# Calculated surface energy and work function of films that contain copper

The values in this table are calculated surface energy and work function for 9 films that contain copper, obtained with PBE as implemented in VASP 6.6.1.

| crystal | crystal structure | film | surface energy (J/m²) | work function (eV) |
|---|---|---|---|---|
| TiAlCu2(110) | P4mm | 8.3 Å | 1.52 | 4.266 |
| CuPt(110) | P4/mmm | 9.8 Å | 1.71 | 5.244 |
| Cu3AgPt(11-20) | R3m | 8.2 Å | 1.36 | 4.457 |
| Al2CuAg(100) | Imm2 | 7.3 Å | 0.90 | 4.210 |
| Cu2AgAuSn2(100) | I4mm | 4.2 Å | 0.69 | 4.209 |
| Sr2CuBr2O2(100) | I4/mmm | 6.0 Å | 0.95 | 4.422 |
| Al2Cu(100) | I4/mcm | 12.1 Å | 1.32 | 4.373 |
| CuAuSn2(11-20) | P-6m2 | 4.3 Å | 0.61 | 4.273 |
| AlCu2Mo(110) | P4/mmm | 5.9 Å | 1.78 | 4.479 |

Of all entries, CuPt(110) has the largest work function (5.244 eV) and Cu2AgAuSn2(100) the smallest (4.209 eV). Across the table, the work function tends to be larger in crystals whose surface energy is higher. The tendency does not hold for TiAlCu2(110) and Sr2CuBr2O2(100). Although the surface energy of TiAlCu2(110), 1.52 J/m², is higher than that of Sr2CuBr2O2(100), 0.95 J/m², its work function of 4.266 eV is smaller than the 4.422 eV of Sr2CuBr2O2(100).